Here we look at 8 single layers. Their mean nearest-neighbour distance, ionisation energy and electron affinity, given in the table, come from calculations with PBEsol carried out in the unnamed plane-wave code.

```
crystal     mean nearest-neighbour distance (Å)  ionisation energy (eV)  electron affinity (eV)
In2Sb4Te9                                  2.96                    4.89                    4.76
CdPb2Br6                                   2.83                    6.82                    3.89
Zr4TeSe3S4                                 2.60                    5.43                    5.34
BiSbBr2O2                                  2.52                    6.67                    4.88
SiGeP2                                     2.29                    5.74                    4.10
GaN                                        1.84                    5.39                    3.06
AlN                                        1.80                    5.42                    2.44
BN                                         1.45                    5.89                    1.25
```

Broadly speaking, the crystals with a larger mean nearest-neighbour distance are also those with a larger electron affinity, though the link is a tendency rather than a rule. A case that runs against it is In2Sb4Te9, whose mean nearest-neighbour distance of 2.96 Å exceeds the 2.60 Å of Zr4TeSe3S4, while its electron affinity of 4.76 eV is smaller than the value for Zr4TeSe3S4, 5.34 eV. Of all the crystals in the table, Zr4TeSe3S4 has the largest electron affinity, 5.34 eV, and BN the smallest, 1.25 eV. Averaging the electron affinity over the 3 crystals that contain nitrogen gives 2.25 eV, compared with 4.59 eV for the rest.